Calculated elastic constant C33, elastic constant C13, elastic constant C11 and Poisson's ratio for crystals of four elements

The table below lists the elastic constant C33, elastic constant C13, elastic constant C11 and Poisson's ratio of 16 crystals of four elements. All values were calculated with PET-OMAD-S in UPET 0.3.1.

```
crystal	structure	C33 (GPa)	C13 (GPa)	C11 (GPa)	Poisson's ratio
TiNb2Mo3N6	P3m1	689	208.3	505.6	0.251
Nb2VCN2	I4mm	581	118.5	483.4	0.273
Zr2HfCN2	I4/mmm	502	97.6	429.1	0.242
YScInN3	P3m1	325	93.3	335.3	0.266
AlB2SbP2	P3m1	236	55.5	184.5	0.255
Si4Ge3Sn2C3	P3m1	233	52.3	173.2	0.271
Mg8TeSe4S3	R-3m	117	37.2	119.6	0.231
ZnCd2SeS2	P3m1	110	42.1	86.8	0.355
Cu2HgSiS4	I-42m	99	68.7	105.2	0.347
Al2InAs2P	I-4m2	93	53.0	118.2	0.297
Be2HgTe2Se	I-4m2	88	44.6	95.4	0.293
Al6GaBSb8	P-42m	80	41.4	82.8	0.274
Ga2InBi2Sb	P3m1	75	23.6	68.7	0.308
BeCd2Te2S	I-4m2	74	43.3	83.8	0.323
LiPdClO6	P312	69	15.8	252.6	0.335
Cs2AuPBr6	P4/mmm	30	14.5	68.7	0.295
```

Among these crystals, the Poisson's ratio is highest for ZnCd2SeS2, where it reaches 0.355. It is lowest for Mg8TeSe4S3, at 0.231. In this table, a higher elastic constant C33 mostly comes with a lower Poisson's ratio. We should read this as a tendency, since not every pair of crystals follows it. ZnCd2SeS2 does not follow this pattern. Its elastic constant C33 of 110 GPa is higher than the 30 GPa of Cs2AuPBr6, yet its Poisson's ratio, 0.355, is higher than that of Cs2AuPBr6 (0.295). A second exception appears when we compare Nb2VCN2 with Mg8TeSe4S3. The elastic constant C33 of Nb2VCN2 is 581 GPa, against 117 GPa for Mg8TeSe4S3, yet its Poisson's ratio of 0.273 is higher than the 0.231 of Mg8TeSe4S3. Taking the mean Poisson's ratio over the 4 crystals that contain nitrogen gives 0.258. For the remaining crystals, the mean is 0.299.